This exercise uses 15 crystals that contain gallium. Their volume per atom and density come from calculations with rev-vdW-DF2 in VASP 6.6.1. Unlike the other values, the mean atomic mass follows directly from the formula.

| crystal | structure | mean atomic mass (u) | volume per atom (Å³) | density (g/cm³) |
|---|---|---|---|---|
| Ga5InAs6 | P3m1 | 76.08 | 24.3 | 5.196 |
| GaInTe2 | Cm | 109.94 | 30.2 | 6.054 |
| AlGaPN | Pmm2 | 35.42 | 15.3 | 3.840 |
| Ga2AgSbS5 | P3m1 | 58.82 | 22.0 | 4.433 |
| Ga8Te2Se3S3 | Cm | 71.63 | 25.3 | 4.703 |
| AlGa2N3 | Cmcm | 34.74 | 10.9 | 5.296 |
| Sc2AlGa | P4/mmm | 46.65 | 18.8 | 4.129 |
| Ga5InSe9 | P31m | 78.28 | 23.0 | 5.657 |
| Ga2SeS2 | P-3m1 | 56.51 | 22.8 | 4.113 |
| GaInTeSe | Cm | 97.78 | 27.7 | 5.857 |
| GaB7Sb4N4 | Pmm2 | 43.03 | 16.8 | 4.254 |
| Ga2PCl | R3m | 51.47 | 25.5 | 3.357 |
| GaInAsI | P-6m2 | 96.59 | 34.9 | 4.592 |
| GaGeSbS4 | R3m | 56.05 | 21.4 | 4.345 |
| Y2GaBN4 | Pmm2 | 39.30 | 13.1 | 4.988 |

GaInAsI has the largest volume per atom in the table, 34.9 Å³. The smallest volume per atom belongs to AlGa2N3, with 10.9 Å³. Crystals with a larger volume per atom mostly have a higher mean atomic mass as well. Not every pair follows the trend. Take Ga2PCl and Ga2AgSbS5, with a volume per atom of 25.5 Å³ and 22.0 Å³. The mean atomic mass values are 51.47 u and 58.82 u. So the mean atomic mass of Ga2PCl is lower, against the trend. Another exception is Ga8Te2Se3S3 compared with Ga5InSe9. Its volume per atom is larger: 25.3 Å³, while Ga5InSe9 has 23.0 Å³. Still, its mean atomic mass of 71.63 u is lower than the 78.28 u of Ga5InSe9. Take the 4 crystals that contain nitrogen. Their volume per atom is 14.0 Å³ on average. The remaining crystals average 25.1 Å³.